Crystals of four elements: calculated minimum direct gap and refractive index

We calculated the minimum direct gap and refractive index for 11 crystals of four elements and collected the results in the table below. The method was r2SCAN+D3(BJ), and the program was the unnamed code. We did not relax the structures in this step. They had already been relaxed with r2SCAN. The column with the mean atomic mass was taken from the formulas, not from the calculations.

| crystal | structure | mean atomic mass (u) | minimum direct gap (eV) | long-wavelength refractive index |
|---|---|---|---|---|
| Na3Y2ScO6 | C2/m | 32.3 | 5.0 | 1.9 |
| Ca2AuBrO2 | R-3m | 64.8 | 3.3 | 2.0 |
| LaYAl2O6 | Imm2 | 37.8 | 4.7 | 2.0 |
| Ba2LaTaO6 | C2/m | 69.1 | 4.2 | 2.1 |
| Sc2TaNbO8 | P2 | 41.0 | 4.2 | 2.2 |
| Y2ScAg3O6 | C2/m | 53.5 | 2.8 | 2.2 |
| Y2ScCu3O6 | C2/m | 42.5 | 2.8 | 2.2 |
| Y2ScAu3O6 | C2/m | 75.8 | 2.8 | 2.4 |
| Zn2BeSe2S | P3m1 | 55.0 | 2.5 | 2.4 |
| TaNbBi2O8 | P2 | 68.3 | 2.7 | 2.5 |
| Zn2CdSe2S | P3m1 | 72.2 | 1.7 | 2.5 |

Of all the crystals, Na3Y2ScO6 had the largest minimum direct gap (5.0 eV), while Zn2CdSe2S had the smallest (1.7 eV). When we sorted the crystals by refractive index, the minimum direct gap mostly went the other way: where the refractive index was higher, the minimum direct gap was usually smaller. The trend breaks for Ba2LaTaO6 and Ca2AuBrO2. Although the refractive index of Ba2LaTaO6 is higher (2.1, compared with 2.0 for Ca2AuBrO2), the minimum direct gap of Ba2LaTaO6 is larger (4.2 eV, compared with 3.3 eV).

These results did not show whether each of the crystals can be made in practice, and some of them exist only on paper.